Calculations with PBEsol in the unnamed code provided the surface energy, work function and net spin moment per atom of 7 films with (010) faces that contain nickel, which are presented in the following table.

| crystal | crystal structure | film | surface energy (J/m²) | work function (eV) | net moment per atom (μB) |
|---|---|---|---|---|---|
| Fe6Co5Ni(010) | Cmmm | 17.8 Å | 2.6 | 4.94 | 2.146 |
| Fe5CoNi2(010) | Cmm2 | 5.8 Å | 2.7 | 4.95 | 2.070 |
| FeCoNi(010) | Imm2 | 3.5 Å | 2.8 | 4.77 | 1.796 |
| CoNiRu(010) | P2_1/m | 5.1 Å | 2.9 | 4.60 | 0.694 |
| NiCu2Pt(010) | C2/m | 3.9 Å | 2.3 | 4.76 | 0.252 |
| Fe3CoNiPd(010) | Cm | 5.4 Å | 2.5 | 4.76 | 1.902 |
| Fe3NiPdPt(010) | Amm2 | 5.5 Å | 2.5 | 4.88 | 1.747 |

For most pairs of crystals in the table, the one with the larger net spin moment per atom also has the larger work function. Fe3CoNiPd(010) and Fe3NiPdPt(010) go against this tendency. Fe3CoNiPd(010) has the larger net spin moment per atom of the two (1.902 μB against 1.747 μB). Yet its work function is smaller: 4.76 eV against 4.88 eV. Among the crystals in the table, Fe6Co5Ni(010) has the largest net spin moment per atom, at 2.146 μB, and NiCu2Pt(010) has the smallest net spin moment per atom, at 0.252 μB.